For 10 crystals that contain nitrogen, mean nearest-neighbour distance, density and density of states near the Fermi level were calculated with PBEsol in ABINIT 10.8.3, and the table gives the results. The mean atomic masses are fixed by the formulas and were not calculated.

```
crystal    structure  mean nearest-neighbour distance (Å)  density (g/cm³)  mean atomic mass (u)  DOS within 0.2 eV of the Fermi level (states/eV per atom)
AlGa2PN2        P3m1                               1.9894             4.48                 37.57                                                        0.1
Ti2VC2N        P-3m1                               2.0936             5.50                 30.78                                                        0.3
AlIn2AsN2       P3m1                               2.1248             5.84                 59.93                                                        0.2
ZrCrN2        P4/mmm                               2.1804             6.73                 42.81                                                        0.4
RbWN2F        P4/mmm                               2.1747             7.82                 63.26                                                        0.3
NbN        rock salt                               2.1911             8.44                 53.46                                                        0.5
Zr2TaNbN4      P-6m2                               2.2122             9.63                 64.04                                                        0.4
TiTaCN        P4/mmm                               2.1567            10.37                 63.71                                                        0.4
TiWN2          P-6m2                               2.1397            11.07                 64.93                                                        0.2
WN         rock salt                               2.1562            16.39                 98.92                                                        0.6
```

A higher density tends to go with a higher mean atomic mass, though not without exceptions. An exception is Ti2VC2N. Its density, 5.50 g/cm³, is higher than that of AlGa2PN2, 4.48 g/cm³, but its mean atomic mass, 30.78 u, is lower than the 37.57 u of AlGa2PN2. The volume per atom of AlGa2PN2, 13.92 Å³, exceeds that of Ti2VC2N, 9.29 Å³, enough to make AlGa2PN2 the less dense of the two although its atoms are heavier. Mean density: 11.76 g/cm³ for the 3 crystals that contain tungsten, 7.28 g/cm³ for the others.